Calculated outward shift of the neighbours and defect formation energy of point defects in crystals that contain gallium

We report the calculated outward shift of the neighbours and defect formation energy of 6 point defects in crystals that contain gallium. All values come from MACE-MPA-0+D3(BJ) runs in MACE.

| crystal | crystal structure | defect | mean outward shift of neighbours (Å) | defect formation energy (eV) |
|---|---|---|---|---|
| Al2GaAs2P | P3m1 | As vacancy (next to 4 Al), +1.5% biaxial strain in the (0001) plane, cell of 23 atoms | -0.3 | 3.599 |
| Ga4Se3S | P3m1 | Ga-on-Se antisite (site 1 of 3), cell of 32 atoms | 0.1 | 2.744 |
| AlGaCu2S4 | I-4 | Cu-on-Ga antisite, cell of 32 atoms | 0.0 | 1.425 |
| Ga3InSe3S | P3m1 | Se-on-S antisite, cell of 32 atoms | 0.0 | 0.091 |
| GaInAs2 | Cm | As vacancy (site 2 of 6), cell of 23 atoms | -0.4 | 2.224 |
| GaAs | zinc blende | As-on-Ga antisite, cell of 32 atoms | 0.1 | 2.298 |

The data give no clear link between the outward shift of the neighbours and the defect formation energy. A mean outward shift of the neighbours of 0.0 Å is found for the 3 crystals that contain sulfur, against -0.2 Å for all others. Each defect is neutral. The reference for exchanged atoms is the corresponding pure element.